Computed band gaps for crystals that contain bismuth

The following table contains the band gaps of 10 crystals that contain bismuth. These values were obtained by calculation with PBE+D3(BJ), run in GPAW. Relaxation of the crystal structures had been carried out beforehand with PBE. The mean atomic mass was determined from the chemical formula and not from the calculations.

```
crystal,structure,band gap (eV),mean atomic mass (u)
In4Bi3Sb,Pmma,0.000,151
Au5Bi,R32,0.000,199
Ba3La2Bi3,P-4m2,0.000,165
BiSbAs2O10,P-1,1.146,46
RbBiP2Se6,P2_1,1.896,83
CsBiF6,R-3,3.030,57
Cs2InBiBr5Cl,I4mm,0.904,102
InBiO2,P6_3/mmc,0.000,89
BiSbSe3,Pnma,0.921,114
Pb4BiSb3O14,R-3m,1.295,74
```

Splitting the table gave a mean band gap of 0.301 eV for the 3 crystals that contain indium and of 1.184 eV for the others. The band gap and the mean atomic mass generally moved in opposite directions: a larger band gap mostly went with a lower mean atomic mass. One exception was RbBiP2Se6, whose band gap of 1.896 eV was larger than the 1.146 eV of BiSbAs2O10, while its mean atomic mass, 83 u, was higher than that of BiSbAs2O10, 46 u. As is usual for PBE+D3(BJ), the calculated band gaps were expected to be smaller than measured values. These calculations did not show whether all of the crystals could actually be made, and some of them existed only on paper.